This table holds 8 films that contain platinum. The surface energy and work function shown for each were calculated with LDA in VASP.

| crystal | crystal structure | film | surface energy (J/m²) | work function (eV) |
|---|---|---|---|---|
| PtSn4(001) | Ccce | 12.7 Å | 0.871 | 4.5 |
| SrPtAs(11-20) | P6_3/mmc | 4.2 Å | 0.982 | 3.8 |
| NiPtSi2(110) | Pmc2_1 | 8.8 Å | 1.671 | 5.0 |
| Al5Ni2Cu2Pt(11-20) | P3m1 | 4.0 Å | 1.710 | 4.7 |
| PtSi(010) | Pnma | 7.2 Å | 1.803 | 5.1 |
| ZnPt3(111) | Cu3Au type | 6.7 Å | 1.874 | 5.6 |
| CuPt(10-11) | R-3m | 9.2 Å | 2.165 | 5.6 |
| PdPt(100) | P4/nmm | 8.2 Å | 2.384 | 5.5 |

On the whole, work function rises with surface energy in this table, though not in every case. Compare PdPt(100) with ZnPt3(111): with surface energy values of 2.384 J/m² and 1.874 J/m², the surface energy of PdPt(100) is higher. Its work function, however, is smaller, at 5.5 eV against 5.6 eV.